The table below lists the distance to the site's neighbours and maximum gap near the Fermi level of 16 point defects in crystals that contain gallium, calculated with r2SCAN in the unnamed code.

| crystal | crystal structure | defect | mean distance to neighbours (Å) | max. gap near the Fermi level (eV) |
|---|---|---|---|---|
| Ga2AgAsSe2 | I-4m2 | Ge-doped, cell of 30 atoms | 2.52 | 0.4 |
| GaAgSe2 | I-42d | Cd-doped, cell of 40 atoms | 2.62 | 0.8 |
| ZnGa2O4 | spinel | B-doped, cell of 56 atoms | 1.57 | 3.1 |
| CaGa2O4 | spinel | Cd-doped, cell of 28 atoms | 2.14 | 3.1 |
| GaCuSe2 | I-42d | Be-doped, cell of 40 atoms | 2.26 | 0.8 |
| NbGaO4 | P2/c | Mo-doped, cell of 48 atoms | 1.98 | 2.3 |
| Ga2InP3 | I-4m2 | Pb-doped, cell of 30 atoms | 2.68 | 0.9 |
| GaP | zinc blende | Mo-doped, cell of 32 atoms | 2.35 | 0.4 |
| Ga6Sb2AsP3 | C2 | In-doped, cell of 36 atoms | 2.64 | 0.7 |
| GaIn5S6 | – | Zn-doped, sheet, cell of 36 atoms | 2.40 | 1.8 |
| Ga4GeO8 | C2/m | 6.25% S | 2.24 | 2.2 |
| AgGaS2 | I-42d | Al-doped, cell of 64 atoms | 2.26 | 1.6 |
| ScGaCu2O4 | P-3m1 | Hg-doped, cell of 32 atoms | 2.28 | 1.2 |
| AlGa5N6 | R3 | 8.33% O | 2.01 | 2.2 |
| Ca2Ga2O5 | Ima2 | S-doped, cell of 36 atoms | 2.25 | 2.5 |
| GaCd2AgTe4 | I-42m | In-doped, cell of 32 atoms | 2.80 | 0.9 |

Although the distance to the site's neighbours of Be-doped GaCuSe2 (2.26 Å) is close to that of Ga4GeO8 with 6.25% S (2.24 Å), the two differ markedly in maximum gap near the Fermi level, with 0.8 eV and 2.2 eV. The distance to the site's neighbours and the maximum gap near the Fermi level tend to move in opposite directions: crystals with a larger distance to the site's neighbours mostly show a smaller maximum gap near the Fermi level. Compared with Mo-doped GaP, Pb-doped Ga2InP3 has the larger distance to the site's neighbours (2.68 Å against 2.35 Å) and nevertheless the larger maximum gap near the Fermi level (0.9 eV against 0.4 eV), contrary to the tendency. The same irregularity appears for In-doped GaCd2AgTe4 relative to Ge-doped Ga2AgAsSe2. Here In-doped GaCd2AgTe4 has the larger distance to the site's neighbours of the two, with 2.80 Å against 2.52 Å, and yet its maximum gap near the Fermi level is larger, amounting to 0.9 eV as against 0.4 eV for Ge-doped Ga2AgAsSe2. A mean maximum gap near the Fermi level of 2.4 eV is found for the 6 crystals that contain oxygen, compared with 1.1 eV for the rest of the table.